## The calculated effective hole mass, band gap and effective electron mass of a set of crystals that contain hafnium

Using PBEsol+U in SIESTA 5.4.2, we calculated the effective hole mass, band gap and effective electron mass of 10 crystals that contain hafnium, and the results are collected in the table below. The crystal structures had already been relaxed with PBEsol before these calculations were made. The figure for mean atomic mass is no product of the calculations: the formula fixes it.

| crystal | structure | hole mass (mₑ) | band gap (eV) | electron mass (mₑ) | mean atomic mass (u) |
|---|---|---|---|---|---|
| Hf2TiSiO8 | I-4m2 | 4.180 | 3.97 | 1.809 | 46.74 |
| Hf2SiGeO8 | I-4m2 | 2.507 | 4.77 | 0.559 | 48.81 |
| ZrHf2SiO8 | I-4m2 | 2.788 | 4.08 | 0.588 | 50.36 |
| Hf2SiSnO8 | I-4m2 | 3.106 | 3.47 | 0.542 | 52.65 |
| ZrHfO4 | Pc | 1.753 | 3.87 | 1.835 | 55.62 |
| HfTiPb2O6 | Imm2 | 0.495 | 2.60 | 0.304 | 73.68 |
| HfTiPb2O6 | I4mm | 0.497 | 2.33 | 0.290 | 73.68 |
| HfTiSn2Pb4O12 | I4mm | 0.764 | 2.07 | 0.401 | 74.23 |
| ZrHfPb2O6 | I4mm | 0.562 | 2.12 | 0.315 | 78.01 |
| HfSnPb2O6 | I4mm | 0.645 | 2.32 | 0.310 | 80.76 |

As a loose trend, the effective hole mass is larger in those crystals whose effective electron mass is larger. The trend is not without exceptions. The effective electron mass of ZrHfO4 is larger than that of Hf2SiSnO8, 1.835 mₑ compared with 0.542 mₑ, but the effective hole mass of ZrHfO4 is smaller: 1.753 mₑ against 3.106 mₑ. Hf2TiSiO8 (1.809 mₑ) and ZrHfO4 (1.835 mₑ) are a near match in effective electron mass. In effective hole mass, however, they stand well apart, at 4.180 mₑ and 1.753 mₑ.

Whether all of these crystals can be made is a question that calculations of this sort leave open. Some have never existed outside a computer.